Calculated elastic constant C13 and Debye temperature of crystals that contain gallium

The table lists the elastic constant C13 and Debye temperature of 17 crystals that contain gallium, calculated with PET-OMat-S+D3(BJ) in UPET.

| crystal | structure | C13 (GPa) | elastic Debye temperature (K) |
|---|---|---|---|
| GaAuTe2 | I-42d | 44.4 | 175.5 |
| GaIn2Sb3 | P3m1 | 25.7 | 193.9 |
| Ga4In3Sb7 | R3m | 24.5 | 204.5 |
| Ga4In4Sb4As3P | P3m1 | 24.6 | 238.5 |
| Ga4In2Sb3As3 | P3m1 | 28.1 | 247.7 |
| Ga4In3As7 | R3m | 33.1 | 263.3 |
| ZnAlGaSe4 | I-4 | 33.5 | 274.6 |
| GaIn5P6 | P3m1 | 38.3 | 298.0 |
| AlGa2InS6 | R3 | 52.3 | 335.3 |
| Ga3In2P5 | R3m | 39.5 | 347.1 |
| Ga2InP3 | P3m1 | 39.6 | 357.0 |
| Al2GaIn3P6 | P3m1 | 40.2 | 358.9 |
| GaF3 | R-3c | 38.8 | 444.7 |
| Ga4SeC2S | I-4 | 74.6 | 455.2 |
| AlGa3In2N6 | P31m | 85.0 | 540.8 |
| Sc2GaIn2N5 | R3m | 96.9 | 565.0 |
| AlGa4InN6 | R3 | 82.6 | 598.1 |

Elastic constant C13 and Debye temperature tend to rise together, with a higher elastic constant C13 mostly paired with a higher Debye temperature. GaAuTe2 and ZnAlGaSe4 run against this: GaAuTe2 has the higher elastic constant C13 (44.4 GPa against 33.5 GPa), yet its Debye temperature is lower (175.5 K against 274.6 K). AlGa2InS6 and GaF3 also run against the tendency, since the elastic constant C13 is higher for AlGa2InS6 (52.3 GPa against 38.8 GPa) but the Debye temperature of AlGa2InS6 (335.3 K) is lower than that of GaF3 (444.7 K).